The surface energy and electron affinity of films with (010) faces

Calculations with the unnamed plane-wave code at the r2SCAN level furnish the surface energy and electron affinity of the 16 films with (010) faces collected in the following table.

```
crystal          crystal structure    film  surface energy (J/m²)  electron affinity (eV)
Sn2Te5(010)                   C2/m   6.4 Å                   0.28                     4.4
Sc2GeTe3Se(010)               Imm2  14.5 Å                   0.31                     4.2
Mg2CdSeS2(010)              Cmc2_1   3.6 Å                   0.42                     2.9
NaCdSb(010)                   Pnma   7.1 Å                   0.44                     3.5
Na5LiC6(010)                  Imm2  12.1 Å                   0.45                     1.1
MgHgS2(010)                     Cm   6.2 Å                   0.48                     3.9
AlGa3As2P2(010)                 Cm   7.9 Å                   0.83                     4.1
Mg6Se5S(010)                  C2/m   5.7 Å                   0.92                     4.0
HfNbO4(010)                   Pmmn   7.2 Å                   0.97                     3.0
Mg3Zn2O5(010)                 Immm   6.4 Å                   0.99                     2.3
SiGeO4(010)                 P2_1/c   8.7 Å                   1.22                     5.0
Lu2YN3(010)                   Immm   9.6 Å                   1.25                     2.8
RuPSe(010)                  P2_1/c  11.8 Å                   1.25                     4.7
CdGeN2(010)                 Pna2_1  13.7 Å                   1.62                     4.6
ZrO2(010)                   Pca2_1   5.1 Å                   1.72                     3.7
ScAlN2(010)                 Pna2_1   6.8 Å                   1.89                     1.8
```

- The surface energy does not appear to follow the electron affinity in any consistent way here.
- Those crystals that contain nitrogen, 3 in number, average 1.59 J/m² in surface energy, whereas the rest average 0.79 J/m².
- The surface energy is highest for ScAlN2(010), with 1.89 J/m², and lowest for Sn2Te5(010), with 0.28 J/m².